The volume per atom, lattice parameter c, band gap and lattice parameter b given here for 9 crystals of space group P1 are results of HSE06+D3 calculations carried out with VASP 6.6.1.

| crystal | volume per atom (Å³) | c (Å) | band gap (eV) | b (Å) |
|---|---|---|---|---|
| P8Se11S | 26.3 | 11.2405 | 2.81 | 10.263 |
| P4SeS5 | 24.5 | 10.7188 | 3.09 | 10.103 |
| AlGa3Te10 | 32.7 | 8.3002 | 0.97 | 8.374 |
| Al3GaTe10 | 32.9 | 8.2926 | 1.24 | 8.326 |
| AlIn3Se4 | 28.9 | 8.8488 | 1.61 | 7.897 |
| Bi3Sb3Te3Se4S2 | 29.4 | 10.2310 | 1.18 | 7.150 |
| BiSb5Te3Se4S2 | 29.0 | 10.2460 | 1.15 | 7.077 |
| AlIn2Se3 | 28.4 | 8.8255 | 1.83 | 6.794 |
| ZrSeS | 24.7 | 7.1916 | 1.38 | 6.434 |

- A tendency is seen for the volume per atom to be smaller in crystals whose band gap is larger.
- An exception is Al3GaTe10: its band gap is larger than that of BiSb5Te3Se4S2 (1.24 eV against 1.15 eV), yet its volume per atom is larger (32.9 Å³ against 29.0 Å³).
- A further exception is found for AlIn2Se3 and ZrSeS: the band gap of AlIn2Se3 is larger (1.83 eV against 1.38 eV), yet its volume per atom is larger than that of ZrSeS (28.4 Å³ against 24.7 Å³).